Young's modulus, Poisson's ratio and Debye temperature of crystals that contain hafnium

r2SCAN calculations in GPAW 26.7.0 gave the Young's modulus, Poisson's ratio and Debye temperature listed here for 11 crystals that contain hafnium. Mean atomic masses come from the formulas, not from the calculations.

| crystal | mean atomic mass (u) | Young's modulus (GPa) | Poisson's ratio | elastic Debye temperature (K) |
|---|---|---|---|---|
| HfNiSi (half-Heusler) | 88.4 | 245.33 | 0.26 | 427.9 |
| HfZn3Ga3 (R-3m) | 83.4 | 130.87 | 0.26 | 327.6 |
| HfZn2 (cubic Laves) | 103.1 | 173.13 | 0.26 | 333.1 |
| Hf2CoPd (Heusler) | 130.6 | 136.32 | 0.35 | 259.2 |
| HfTaSi2 (P4/mmm) | 103.9 | 173.47 | 0.30 | 334.6 |
| HfAl2 (cubic Laves) | 77.5 | 248.90 | 0.18 | 477.2 |
| HfZn (CsCl type) | 121.9 | 140.70 | 0.31 | 276.6 |
| HfTaIr6 (Fm-3m) | 189.1 | 490.12 | 0.24 | 411.3 |
| HfSe2 (Pca2_1) | 112.1 | 106.68 | 0.30 | 263.1 |
| HfZn3AlGa2 (C2/m) | 77.3 | 133.96 | 0.25 | 344.9 |
| HfRu (CsCl type) | 139.8 | 275.77 | 0.28 | 362.0 |

Hf2CoPd tops the table in Poisson's ratio with 0.35, while HfAl2 is at the bottom with 0.18. A higher Poisson's ratio tends to go with a lower Debye temperature. HfNiSi goes against this: its Poisson's ratio is higher than that of HfZn3AlGa2 (0.26 against 0.25), yet its Debye temperature is higher (427.9 K against 344.9 K).